# Point defects in crystals that contain arsenic: calculated change in volume per atom, distance to the site's neighbours and substitution energy

The table below lists the change in volume per atom, distance to the site's neighbours and substitution energy of 7 point defects in crystals that contain arsenic, all calculated with PET-OMAD-S+D3(BJ) in UPET.

```
crystal     crystal structure                      defect  change in volume (%)  mean distance to neighbours (Å)  substitution energy (eV)
AlBAs2                    R3m   S-doped, cell of 28 atoms                -1.442                           1.9559                      -1.5
GaIn2As3                I-4m2   S-doped, cell of 30 atoms                -0.386                           2.5398                      -0.7
Ba3AlAs3                 Cmce  Sr-doped, cell of 28 atoms                -0.935                           3.3002                       0.0
MgSiAs2                 I-42d  Te-doped, cell of 32 atoms                 1.602                           2.6902                       0.3
Al4Sb2AsP               P-42m  Cd-doped, cell of 32 atoms                 0.876                           2.6390                       0.9
Al4InAs2P3               Imm2  Zn-doped, cell of 30 atoms                -0.207                           2.3531                       1.1
In2AsP                  P-4m2   C-doped, cell of 24 atoms                -3.415                           2.2086                       3.1
```

In this set, the substitution energy does not follow the change in volume per atom in any recognisable way. Among the crystals, 3 contain phosphorus. Their mean substitution energy is 1.7 eV, whereas that of the others is -0.5 eV. No crystal in the table exceeds C-doped In2AsP in substitution energy, which reaches 3.1 eV there, and none falls below S-doped AlBAs2, at -1.5 eV. Here the defects are neutral, and the energies refer to exchange of atoms with the pure elements.